Below are 13 hydrogen interstitials with their defect formation energy and maximum shift of a host atom, all computed at the PET-OMat-S level using UPET 0.3.1.

```
crystal      crystal structure                                                                       defect  defect formation energy (eV)  max. shift of a host atom (Å)
TiSi5C6                   P3m1                                             H interstitial, cell of 49 atoms                          0.18                           0.14
Al2Ga3AsP4                  Cm                                             H interstitial, cell of 31 atoms                          1.27                           0.56
W2Mo2Si5Ge3                 Pm                                             H interstitial, cell of 25 atoms                          1.14                           0.17
Ga2In2As3P                 R3m                                             H interstitial, cell of 33 atoms                          0.95                           0.56
AlBAsN                      Cm  H interstitial, −1.5% biaxial strain in the (10-10) plane, cell of 37 atoms                          0.80                           0.15
SrCu2S2                 I4/mmm                                             H interstitial, cell of 46 atoms                          1.50                           0.32
TaNb3                    Fm-3m                                             H interstitial, cell of 33 atoms                         -0.35                           0.08
Cr                         bcc                                             H interstitial, cell of 33 atoms                          0.55                           0.08
MgZnCdS3                  P3m1                                             H interstitial, cell of 25 atoms                          1.57                           0.62
Si3GeSn2N8                  Pm                                             H interstitial, cell of 29 atoms                          0.19                           0.13
MgZnO2                    R-3m                                             H interstitial, cell of 29 atoms                          2.57                           0.31
Na3AuS2                   R-3c                                             H interstitial, cell of 25 atoms                          1.54                           0.23
HfTaNbC3                  P3m1                                             H interstitial, cell of 25 atoms                          1.39                           0.14
```

For the 3 crystals that contain arsenic, the mean maximum shift of a host atom is 0.42 Å, compared with 0.22 Å for all other entries. Broadly, a higher defect formation energy goes with a larger maximum shift of a host atom in this set.

Compare the H interstitial in Na3AuS2 and the H interstitial in Ga2In2As3P: the H interstitial in Na3AuS2 has the higher defect formation energy, 1.54 eV against 0.95 eV, yet its maximum shift of a host atom of 0.23 Å is smaller than the 0.56 Å found for the H interstitial in Ga2In2As3P. A further case is the H interstitial in MgZnO2 against the H interstitial in Al2Ga3AsP4. With 2.57 eV, the H interstitial in MgZnO2 has the higher defect formation energy (against 1.27 eV), but its maximum shift of a host atom is smaller, at 0.31 Å compared with 0.56 Å.